Here you find 17 crystals with the spinel structure with their elastic constant C11, bulk modulus and longitudinal speed of sound, each calculated with PBEsol in VASP 6.6.1.

```
crystal   C11 (GPa)  bulk modulus (GPa)  longitudinal speed of sound (km/s)
Lu2HgS4        92.4                72.5                                3.90
Li2CdCl4       39.8                33.6                                3.97
La2CdS4        79.3                59.4                                4.35
Lu2ZnS4       112.0                78.0                                4.53
In2NiS4        93.5                68.9                                4.56
Al2CuSe4      107.1                78.4                                4.69
Mg2SiSe4       94.4                64.4                                4.95
Y2ZnS4        105.2                72.9                                5.41
SiSn2O4       182.8               131.6                                5.41
Y2MgS4         88.2                66.6                                5.48
ZnIn2O4       212.5               150.0                                5.86
MgIn2O4       201.2               141.8                                6.13
MgRh2O4       237.3               186.6                                6.34
Hf2SiN4       444.4               251.1                                6.98
SiSn2N4       373.9               217.5                                7.85
MgTi2O4       243.5               185.5                                8.02
Ge2SiN4       440.7               260.8                                9.50
```

As the bulk modulus rises, the elastic constant C11 tends to rise too. Lu2HgS4 does not fit this tendency: its bulk modulus is higher than that of Mg2SiSe4 (72.5 GPa against 64.4 GPa), yet its elastic constant C11 is lower, 92.4 GPa against 94.4 GPa. The bulk modulus is highest for Ge2SiN4, at 260.8 GPa, and lowest for Li2CdCl4, at 33.6 GPa.